For 10 crystals that contain magnesium, the table gives band gap, density and mean nearest-neighbour distance. The values come from PBE calculations that I run in VASP. Unlike the other columns, the mean atomic mass follows directly from the formula.

```
crystal    structure  band gap (eV)  mean atomic mass (u)  density (g/cm³)  mean nearest-neighbour distance (Å)
MgB2C2         P-3m1            2.0                 13.99            3.113                                 1.79
SrMgB8        Pmn2_1            0.0                 19.84            3.316                                 1.90
Mg5Ge3H       I4/mcm            0.0                 37.82            3.504                                 2.34
Mg6SbAs3          Cm            0.6                 49.24            3.559                                 2.70
MgZn2CdS4      P-42m            2.0                 49.46            3.688                                 2.41
Mg3ZnIn2        Amm2            0.0                 61.32            4.547                                 3.03
Mg2ZnO3         Immm            2.7                 27.00            4.580                                 2.12
MgZn3O4       Pmn2_1            1.2                 35.56            4.782                                 2.00
MgCd2Te3       I-4m2            1.1                105.32            4.906                                 2.84
MgZn4O5          R3m            0.9                 36.58            4.918                                 2.00
```

As a rule, though not a strict one, a crystal with a larger mean nearest-neighbour distance also has a higher mean atomic mass. Compare Mg2ZnO3 with MgZn4O5. The mean nearest-neighbour distance is 2.12 Å for Mg2ZnO3 and 2.00 Å for MgZn4O5. The mean atomic mass is 27.00 u and 36.58 u. So Mg2ZnO3 has the larger mean nearest-neighbour distance and yet the lower mean atomic mass.

Keep in mind that PBE tends to give smaller band gaps than measurements do.